Comparing lattice parameter a and formation energy among crystals with the antifluorite structure

Here we look at 9 crystals with the antifluorite structure. Their lattice parameter a and formation energy, as listed below, are results of calculations with WC, performed in SIESTA.

| crystal | a (Å) | formation energy (eV/atom) |
|---|---|---|
| Zn2Pb | 6.5350 | 0.48 |
| Zn2Ge | 5.9441 | 0.17 |
| Ca2Pb | 7.5264 | −0.56 |
| Ti2Ru | 5.9615 | −0.08 |
| Zn2Sn | 6.3335 | 0.30 |
| Zn2Si | 5.8215 | 0.17 |
| Ti2Ni | 5.7740 | 0.08 |
| Mg2Pb | 6.8689 | −0.07 |
| Al2Au | 6.0461 | −0.47 |

If we compare formation energy and lattice parameter a, no consistent pattern emerges in this set.